The values of mean nearest-neighbour distance, density and formation energy shown here for 15 crystals that contain niobium were obtained from calculations with rVV10, run in VASP 6.6.1. The mean atomic mass in the table comes from the formula of each crystal rather than from the calculations.

| crystal | structure | mean atomic mass (u) | mean nearest-neighbour distance (Å) | density (g/cm³) | formation energy (eV/atom) |
|---|---|---|---|---|---|
| NbSnTe4 | P3m1 | 120 | 2.93 | 6.370 | -0.14 |
| NbMoTe4 | P-6m2 | 117 | 2.81 | 7.064 | -0.26 |
| NbRu | CsCl type | 97 | 2.77 | 9.852 | -0.18 |
| NbV | CsCl type | 72 | 2.76 | 7.412 | 0.05 |
| NbMoTeSe3 | P3m1 | 92 | 2.64 | 6.521 | -0.54 |
| NbW7 | P-4m2 | 172 | 2.64 | 16.852 | 0.08 |
| NbWTe2S2 | P3m1 | 99 | 2.59 | 7.063 | -0.53 |
| NbMoSe3S | P3m1 | 76 | 2.56 | 5.909 | -0.75 |
| TaNbP2 | Imm2 | 84 | 2.56 | 8.543 | -0.88 |
| NbMoSe3S | Pmm2 | 76 | 2.54 | 5.912 | -0.78 |
| Nb3MoS8 | Imm2 | 53 | 2.48 | 4.432 | -1.10 |
| Nb2S3O | Pm | 50 | 2.29 | 4.373 | -1.47 |
| HfTa2NbN4 | Pmm2 | 86 | 2.25 | 12.464 | -1.24 |
| ZrNb2WN4 | P3m1 | 65 | 2.22 | 9.483 | -0.95 |
| Nb2SO3 | Pm | 44 | 2.14 | 4.862 | -2.08 |

On the whole, formation energy and mean nearest-neighbour distance rise together in this table: where the formation energy is higher, the mean nearest-neighbour distance is mostly larger too. The tendency does not hold for NbW7 and NbMoTe4. Although the formation energy of NbW7 is higher (0.08 eV/atom compared with -0.26 eV/atom), its mean nearest-neighbour distance of 2.64 Å is smaller than the 2.81 Å of NbMoTe4. In mean nearest-neighbour distance, the table spans from Nb2SO3, at 2.14 Å, up to NbSnTe4, at 2.93 Å.